VASP 6.6.1 calculations with r2SCAN give the minimum direct gap and surface energy listed here for 16 films with (11-20) faces.

| crystal | crystal structure | film | minimum direct gap (eV) | surface energy (J/m²) |
|---|---|---|---|---|
| ScGaN2(11-20) | P3m1 | 8.4 Å | 2.19 | 1.480 |
| AlBN2(11-20) | R3m | 8.5 Å | 3.08 | 1.369 |
| GaInO3(11-20) | R3c | 5.3 Å | 1.90 | 1.363 |
| NaLaO2(11-20) | R-3m | 7.2 Å | 3.00 | 1.067 |
| Al3As2P(11-20) | P3m1 | 6.0 Å | 0.75 | 0.964 |
| Al2GaAs3(11-20) | P3m1 | 10.1 Å | 1.42 | 0.820 |
| Al4SbAs2P(11-20) | P3m1 | 6.1 Å | 1.00 | 0.731 |
| Al2GaSb3(11-20) | P3m1 | 6.5 Å | 0.59 | 0.651 |
| Ga4SbAsP2(11-20) | R3m | 10.2 Å | 1.11 | 0.634 |
| AlInAs2(11-20) | P3m1 | 10.4 Å | 1.62 | 0.584 |
| Al2SbP(11-20) | P3m1 | 10.2 Å | 1.51 | 0.557 |
| Mg3HgSe2S2(11-20) | P3m1 | 8.3 Å | 2.45 | 0.455 |
| InSb(11-20) | wurtzite | 9.4 Å | 1.34 | 0.384 |
| MgZn2Se3(11-20) | P3m1 | 4.1 Å | 3.01 | 0.374 |
| In2SbAs(11-20) | P3m1 | 4.4 Å | 1.80 | 0.363 |
| Pb3Se2S(11-20) | P-3m1 | 8.5 Å | 1.56 | 0.299 |

ScGaN2(11-20) has the highest surface energy in the table, 1.480 J/m², and Pb3Se2S(11-20) the lowest, 0.299 J/m². Between the surface energy and the minimum direct gap of these crystals no clear connection appears. Split by whether they contain selenium, the crystals give mean surface energy values of 0.376 J/m² (3 crystals) and 0.844 J/m² (the rest).